# Comparing band gap, formation energy, density and volume per atom across crystals of space group I4/mmm that contain oxygen

I calculated the band gap, formation energy, density and volume per atom of 11 crystals of space group I4/mmm that contain oxygen with LDA. The program used was CP2K 2026.2. The results are collected in the table.

```
crystal   band gap (eV)  formation energy (eV/atom)  density (g/cm³)  volume per atom (Å³)
HgO                 0.0                     -0.3661            13.03                  13.8
Ca5S4O              1.9                     -2.4354             2.81                  20.4
Sn5S4O              0.0                     -0.5067             5.68                  21.6
Zn2Cd3O5            0.0                     -1.2502             7.87                  11.6
Cd2SiO4             0.5                     -1.8034             7.34                  10.2
KAgO                1.6                     -0.9129             4.42                  20.4
Mg2SiO4             3.6                     -2.7152             3.71                   9.0
Bi2SO2              0.6                     -1.0069             9.26                  17.3
Pb5S4O              0.0                     -0.6288             8.54                  23.0
Al2SeO2             0.0                     -2.0625             4.56                  12.0
CaO2                2.7                     -2.1885             3.49                  11.4
```

When the formation energy is higher, the band gap is usually smaller. The trend does not hold for KAgO and Al2SeO2. KAgO has a formation energy of -0.9129 eV/atom, while Al2SeO2 has -2.0625 eV/atom. However, KAgO has a band gap of 1.6 eV, which is larger than the 0.0 eV of Al2SeO2.

Densities from LDA are usually slightly too high. This is because its volumes are slightly smaller than measured.